## Calculated surface energy and mean nearest-neighbour distance for films that contain indium

The table lists surface energy and mean nearest-neighbour distance for 12 films that contain indium, calculated with MACE-MPA-0 in MACE.

```
crystal           crystal structure    film  surface energy (J/m²)  mean nearest-neighbour distance (Å)
In3Sb2As(010)                  Imm2  20.7 Å                   0.39                               2.7391
InTl(110)                      Imma   8.4 Å                   0.25                               3.3474
In2Ni3Bi2(110)                 C2/m   4.0 Å                   0.65                               2.5277
Sc2GaInO6(10-10)              P-3m1   5.8 Å                   0.90                               2.0147
In2SbP(11-20)                  R-3m   3.9 Å                   0.30                               2.6806
InSn(110)                    P4/mmm   7.0 Å                   0.35                               3.2640
MgIn(110)                    P4/mmm  13.9 Å                   0.51                               3.1710
Sc4InN5(100)                   C2/m  18.4 Å                   2.75                               2.1698
Al2GaInP4(010)                   Cm   3.9 Å                   0.63                               2.3391
InAlN2(110)                  P4/mmm   4.4 Å                   0.60                               2.0725
Sc2AlInN4(010)                   Cm   6.3 Å                   1.76                               2.0020
In2S3(0001)                    R-3c   8.9 Å                   0.00                               2.6074
```

The surface energy ranges from 0.00 J/m² for In2S3(0001) to 2.75 J/m² for Sc4InN5(100). As a rule, though not without exceptions, a crystal with a higher surface energy has a smaller mean nearest-neighbour distance. InSn(110) and In2S3(0001) run against this: InSn(110) has the higher surface energy (0.35 J/m² against 0.00 J/m²), yet its mean nearest-neighbour distance is larger, 3.2640 Å against 2.6074 Å. The 3 crystals that contain scandium have a mean surface energy of 1.80 J/m². The others average 0.41 J/m².